### Calculated change in volume per atom, maximum gap near the Fermi level and distance to the site's neighbours of point defects in crystals that contain aluminium

Every value in the table below is a calculated one: VASP 6.6.1 was used with PBE to obtain the change in volume per atom, maximum gap near the Fermi level and distance to the site's neighbours of 8 point defects in crystals that contain aluminium.

```
crystal     crystal structure                      defect  change in volume (%)  max. gap near the Fermi level (eV)  mean distance to neighbours (Å)
Al3SbAs2                 P3m1                    8.33% Be                -2.710                                 0.8                           2.3398
AlIn4P5                   R3m                    8.33% Zn                -1.914                                 0.8                           2.3988
AlAs              zinc blende  Be-doped, cell of 32 atoms                -1.713                                 1.5                           2.3022
Al2AsP                     Pm                     8.33% S                -0.345                                 1.3                           2.4814
AlGaO3                   C2/m                     5.56% N                 0.886                                 2.3                           2.0097
AlN                  P6_3/mmc   C-doped, cell of 32 atoms                 1.272                                 2.9                           2.0237
Al4SbAs3                  R3m  Te-doped, cell of 32 atoms                 1.822                                 0.6                           2.7397
AlGa4As2P3               Imm2                      25% Ge                 1.913                                 0.3                           2.4731
```

Crystals with a larger maximum gap near the Fermi level tend to have a smaller distance to the site's neighbours, although the trend is not strict. Al2AsP with 8.33% S and Al3SbAs2 with 8.33% Be are an example that does not fit. Although the maximum gap near the Fermi level of Al2AsP with 8.33% S is larger (1.3 eV, versus 0.8 eV for Al3SbAs2 with 8.33% Be), its distance to the site's neighbours is larger (2.4814 Å, versus 2.3398 Å). It helps to split the table in two. Of the crystals, 5 contain arsenic, and their mean maximum gap near the Fermi level is 0.9 eV, whereas the other crystals have a mean of 2.0 eV.